Crystals of three elements: effective electron mass and minimum direct gap

Calculations with LDA in SIESTA gave the effective electron mass and minimum direct gap listed here. The table holds 10 crystals of three elements. The crystal structures were relaxed beforehand with PBE. Note on the mass column: it is taken from the formula, not from the calculations.

\begin{tabular}{lrrr}
\hline
crystal & electron mass (mₑ) & mean atomic mass (u) & minimum direct gap (eV) \\
\hline
Cs3RbF4 (Cmmm) & 0.42 & 70.0 & 4.9 \\
YScO3 (P2/m) & 1.16 & 36.4 & 3.9 \\
MgHfO3 (Cm) & 1.56 & 50.2 & 3.5 \\
Y3AlO6 (Cm) & 0.47 & 39.0 & 3.4 \\
Li7AuO4 (R-3m) & 1.80 & 25.8 & 2.7 \\
Y2ZnSe4 (I-42m) & 0.76 & 79.9 & 1.6 \\
Mg3PN (Pnma) & 0.27 & 23.6 & 1.6 \\
ZnIn2O4 (spinel) & 0.16 & 51.3 & 1.1 \\
Y2GaN3 (P3m1) & 0.20 & 48.3 & 0.9 \\
GaIn2P3 (Cmc2\_1) & 0.05 & 65.4 & 0.7 \\
\hline
\end{tabular}

The largest minimum direct gap in the table belongs to Cs3RbF4. The smallest belongs to GaIn2P3. Sort the crystals by effective electron mass. The minimum direct gap then mostly rises along the list. So a larger effective electron mass tends to go with a larger minimum direct gap. Compare Li7AuO4 with Cs3RbF4. Li7AuO4 has the larger effective electron mass: 1.80 mₑ against 0.42 mₑ. Its minimum direct gap is smaller, though: 2.7 eV against 4.9 eV.